Bulk modulus and minimum optical phonon frequency for a set of crystals that contain iridium

We calculated the bulk modulus and minimum optical phonon frequency for 9 crystals that contain iridium and collected the results in the table below. The method was MACE-MPA-0, and the program was MACE.

| crystal | bulk modulus (GPa) | min. optical phonon at Γ (cm⁻¹) |
|---|---|---|
| Al2Ir (P4/mmm) | 162.1 | 162 |
| FePtIr6 (P4/mmm) | 343.2 | 95 |
| BaSrIrO4 (I4mm) | 113.2 | 79 |
| TiAlIr2 (P4/mmm) | 261.0 | 73 |
| Mn2Au3Ir3 (P-4m2) | 183.9 | 72 |
| NiIrSi (Amm2) | 211.3 | 70 |
| Cu3Ir (P6_3/mmc) | 167.5 | 63 |
| Ag3Ir3Sb2 (P4mm) | 106.4 | 51 |
| Ta2Co3IrRu2 (C2/m) | 265.4 | 44 |

We also compared the minimum optical phonon frequency with the bulk modulus, but in this table the two showed no clear relation. Of all the crystals, Al2Ir had the highest minimum optical phonon frequency (162 cm⁻¹), while Ta2Co3IrRu2 had the lowest (44 cm⁻¹).